The table lists the mean nearest-neighbour distance, band gap and density of 8 crystals of space group P2/c, calculated with r2SCAN in the unnamed plane-wave code. Mean atomic masses are taken from the formula and were not calculated.

| crystal | mean nearest-neighbour distance (Å) | band gap (eV) | density (g/cm³) | mean atomic mass (u) |
|---|---|---|---|---|
| GeSnO4 | 1.904 | 2.417 | 6.8 | 42.6 |
| TaAlO4 | 1.898 | 4.234 | 7.5 | 45.3 |
| MgWO4 | 1.871 | 3.800 | 6.9 | 45.4 |
| Al3Ag | 2.798 | 0.000 | 4.8 | 47.2 |
| TiSiGe | 2.551 | 0.000 | 5.5 | 49.5 |
| TaGaO4 | 1.926 | 4.087 | 8.2 | 52.4 |
| TaInO4 | 1.962 | 4.258 | 8.2 | 60.0 |
| Mg2ZnSn2 | 2.754 | 0.000 | 4.9 | 70.3 |

Density and band gap mostly rise together here. Compare TaGaO4 and TaAlO4: the density is 8.2 g/cm³ against 7.5 g/cm³, the band gap 4.087 eV against 4.234 eV, so TaGaO4 combines a higher density with a band gap that is smaller.

Series with one element replaced down its group: TaAlO4 4.234 eV, TaGaO4 4.087 eV, TaInO4 4.258 eV. The band gap does not change monotonically. The band gap averages 3.759 eV over the 5 crystals that contain oxygen and 0.000 eV over all others.